For 9 crystals that contain chromium, the density and volume per atom were calculated with r2SCAN, using GPAW 26.7.0. The results are collected in the table that follows. No calculation was needed for the mean atomic mass, which is fixed by the composition of each crystal.

```
crystal	structure	density (g/cm³)	mean atomic mass (u)	volume per atom (Å³)
CrWN2	Pmm2	11.94	66	9.174
Cr3Pt	P6_3/mmc	11.55	88	12.616
Mn3CrGa2	Amm2	8.44	59	11.682
NbCrC	P4/nmm	7.52	52	11.552
Cr2B	I4/mcm	6.86	38	9.258
CrMoSiC	R3m	6.68	47	11.691
NbCrAlC	P-6m2	5.96	46	12.809
CrOsO6	P4/mbm	5.96	42	11.788
Cr2HgS4	spinel	5.25	62	19.566
```

The largest volume per atom in the table belongs to Cr2HgS4 (19.566 Å³), the smallest to CrWN2 (9.174 Å³). Where the volume per atom is larger, the density is generally lower. The tendency does not hold everywhere. For Cr3Pt, the volume per atom is 12.616 Å³, above the 9.258 Å³ of Cr2B, but the density of Cr3Pt, 11.55 g/cm³, is higher than that of Cr2B, 6.86 g/cm³. The higher density of Cr3Pt compared with Cr2B follows entirely from its heavier atoms, with a mean atomic mass of 88 u against 38 u. This outweighs the larger volume per atom of Cr3Pt. Although their volumes per atom are almost equal (12.616 Å³ for Cr3Pt, 12.809 Å³ for NbCrAlC), the two differ markedly in density, at 11.55 g/cm³ and 5.96 g/cm³.